Listed are 12 crystals that contain strontium together with their minimum direct gaps. The values were calculated in VASP 6.6.1 with SCAN. The crystal structures had been relaxed with PBE before these calculations were performed. No calculation enters the mean atomic mass, which is determined by the formula of each crystal.

```
crystal                    mean atomic mass (u)  minimum direct gap (eV)
SrI2 (Pnma)                                 114                      4.3
SrHfSnPbO6 (Pmmm)                            69                      3.7
SrHfO3 (cubic perovskite)                    63                      4.5
Sr2ZrHfO6 (Amm2)                             54                      4.4
Sr2TiPbO6 (P4/mmm)                           53                      1.0
BaSrZr2O6 (Pmm2)                             50                      4.1
Sr3ZrSn2O9 (Cmmm)                            49                      3.2
SrTi2PbO6 (P4mm)                             49                      2.5
Sr2TiSnO6 (Fm-3m)                            44                      3.5
Sr2ZrTiO6 (P4/mmm)                           41                      2.5
Sr2TiO4 (I4/mmm)                             41                      2.6
SrAl2SnO6 (R32)                              36                      1.1
```

Crystals with a higher mean atomic mass tend, on the whole, to have a larger minimum direct gap as well. One departure from this pattern concerns Sr2TiPbO6 and Sr2TiSnO6. The mean atomic mass of Sr2TiPbO6 is higher (53 u against 44 u), while its minimum direct gap is smaller (1.0 eV against 3.5 eV). SrI2 is a further exception when compared with SrHfO3. Its mean atomic mass is higher (114 u, compared with 63 u for SrHfO3), whereas its minimum direct gap is smaller (4.3 eV, compared with 4.5 eV).